Ionisation energy, minimum direct gap and electron affinity for a set of films that contain tin

The table lists ionisation energy, minimum direct gap and electron affinity for 8 films that contain tin, calculated with LAK in VASP. Relaxation of the structures had been done earlier, with PBEsol.

| crystal | crystal structure | film | ionisation energy (eV) | minimum direct gap (eV) | electron affinity (eV) |
|---|---|---|---|---|---|
| Sn3Se2S(10-10) | P-3m1 | 14.4 Å | 4.4 | 0.5 | 3.8 |
| Ge2SnS3(11-20) | P3m1 | 5.8 Å | 4.4 | 0.7 | 3.8 |
| SnSe(110) | – | 8 Å, Se at the surface | 4.6 | 1.0 | 3.6 |
| Sn2SeS(11-20) | R-3m | 8.3 Å | 4.6 | 1.2 | 3.5 |
| SnF2(111) | fluorite | 13.4 Å | 5.7 | 4.0 | 1.8 |
| Ge2SnO6(001) | C2/c | 5.3 Å | 7.1 | 2.0 | 5.4 |
| SnO2(0001) | P3_221 | 10.4 Å | 7.7 | 2.3 | 5.4 |
| SnSiO4(010) | Pc | 5.3 Å | 8.7 | 3.6 | 5.2 |

Mean ionisation energy: 7.8 eV for the 3 crystals that contain oxygen, 4.7 eV for the remaining ones. A larger minimum direct gap generally goes with a higher ionisation energy here, though not in every case. An exception: SnF2(111) has a larger minimum direct gap than SnO2(0001) (4.0 eV against 2.3 eV), yet its ionisation energy is lower (5.7 eV against 7.7 eV).